**Computed work function and density of states near the Fermi level of films that contain silicon**

The work function and density of states near the Fermi level shown in the table for 8 films that contain silicon are not measured but computed, using BLYP as implemented in SIESTA. The structures used here were not relaxed with the same method but had been relaxed beforehand with r2SCAN.

| crystal | crystal structure | film | work function (eV) | DOS within 0.2 eV of the Fermi level (states/eV per atom) |
|---|---|---|---|---|
| BaSi(100) | Cmcm | 4.9 Å | −0.1 | 0.8 |
| VMo4Si2Ge(101) | I4/mcm | 6.5 Å | 3.7 | 0.8 |
| CoNi3Si4(010) | Pmc2_1 | 11.3 Å | 3.8 | 0.4 |
| Sc2AlSi2(100) | P4/mbm | 19.6 Å | 2.8 | 0.5 |
| NiSi(001) | P2_13 | 6.7 Å | 4.1 | 0.4 |
| Si6GeC(11-20) | R3m | 7.4 Å | 4.5 | 0.2 |
| TiTaSi2(11-20) | R-3m | 3.6 Å | 3.9 | 0.7 |
| Pd2SiGe(010) | Pmc2_1 | 6.2 Å | 3.9 | 0.4 |

On the whole, the work function and the density of states near the Fermi level move in opposite directions: where the work function is larger, the density of states near the Fermi level is mostly lower, with some exceptions. Compare TiTaSi2(11-20) with CoNi3Si4(010): TiTaSi2(11-20) has the larger work function, 3.9 eV against 3.8 eV, while its density of states near the Fermi level of 0.7 states/eV per atom is higher than the 0.4 states/eV per atom of CoNi3Si4(010).